Point defects in crystals that contain oxygen: calculated maximum atomic spin moment, change in volume per atom, gap between filled and empty levels and distance to the site's neighbours

The following table gives the maximum atomic spin moment, change in volume per atom, gap between filled and empty levels and distance to the site's neighbours of 12 point defects in crystals that contain oxygen, as calculated with r2SCAN in the unnamed code.

| crystal | crystal structure | defect | max. spin moment of an atom (μB) | change in volume (%) | gap between filled and empty levels (eV) | mean distance to neighbours (Å) |
|---|---|---|---|---|---|---|
| Sc3GaO6 | R-3 | Cd-doped, cell of 40 atoms | 0.1 | 1.810 | 0.00 | 2.22 |
| Ba5Ta4O15 | P-3m1 | Cs-doped, cell of 24 atoms | 0.1 | 1.017 | 0.00 | 2.92 |
| SrO2 | Cmcm | K-doped, cell of 36 atoms | 0.2 | 1.300 | 0.00 | 2.66 |
| ScNbO4 | P2/c | Sn-doped, cell of 48 atoms | 0.3 | 0.663 | 0.00 | 2.06 |
| Ba2SnO4 | I4/mmm | P-doped, cell of 35 atoms | 0.5 | 5.025 | 0.70 | 2.40 |
| ZnSiO3 | Imm2 | 8.33% N | 0.5 | 1.063 | 1.13 | 1.81 |
| Y2O3 | P-3m1 | P-doped, cell of 45 atoms | 0.6 | 3.077 | 0.60 | 2.73 |
| In2O3 | R-3c | Pd-doped, cell of 30 atoms | 0.6 | −0.716 | 0.00 | 2.13 |
| TiZnO3 | R3c | Cu-doped, cell of 40 atoms | 0.7 | −0.057 | 0.89 | 2.09 |
| MgWO4 | P2/c | 25% Cu | 0.7 | −0.182 | 0.52 | 2.08 |
| Sr2NiTeO6 | I4/m | Ca-doped, cell of 50 atoms | 1.7 | −0.556 | 1.83 | 2.63 |
| BiFeO3 | R3c | Cr-doped, cell of 30 atoms | 3.9 | −0.734 | 1.33 | 2.00 |

In most cases, a larger maximum atomic spin moment was accompanied by a larger gap between filled and empty levels. An exception to this tendency was MgWO4 with 25% Cu: its maximum atomic spin moment was larger than that of ZnSiO3 with 8.33% N (0.7 μB against 0.5 μB), yet its gap between filled and empty levels was smaller (0.52 eV against 1.13 eV).